## Results for crystals of three elements: maximum zone-centre phonon frequency without LO shift, mean nearest-neighbour distance and band gap

I calculated the maximum zone-centre phonon frequency without LO shift, mean nearest-neighbour distance and band gap of 10 crystals of three elements with PBEsol, using VASP, and the values are collected below.

| crystal | structure | max. phonon at Γ, no LO shift (cm⁻¹) | mean nearest-neighbour distance (Å) | band gap (eV) |
|---|---|---|---|---|
| InAuBi | P4/nmm | 130.3 | 2.8995 | 0.000 |
| PtSiPb | half-Heusler | 175.6 | 2.7257 | 0.000 |
| NaPbSb | P4/nmm | 142.6 | 3.1609 | 0.000 |
| TiNiSi2 | Pmmn | 439.4 | 2.3702 | 0.000 |
| AlSb2As3 | P3m1 | 377.7 | 2.5828 | 0.000 |
| InWO3 | cubic perovskite | 501.1 | 2.1484 | 0.000 |
| TlAgI2 | P4/mmm | 105.5 | 3.3458 | 0.282 |
| MgZnSe2 | R-3m | 269.7 | 2.6651 | 0.285 |
| La2MgS4 | spinel | 297.4 | 2.6270 | 1.548 |
| RbYF4 | R-3m | 451.9 | 2.3085 | 7.050 |

At the top of the range in maximum zone-centre phonon frequency without LO shift is InWO3 with 501.1 cm⁻¹, at the bottom TlAgI2 with 105.5 cm⁻¹. Broadly, the mean nearest-neighbour distance falls as the maximum zone-centre phonon frequency without LO shift rises across the table, though not in every case. NaPbSb and InAuBi go against this. NaPbSb has the higher maximum zone-centre phonon frequency without LO shift of the two (142.6 cm⁻¹ against 130.3 cm⁻¹), but its mean nearest-neighbour distance of 3.1609 Å is larger than the 2.8995 Å of InAuBi.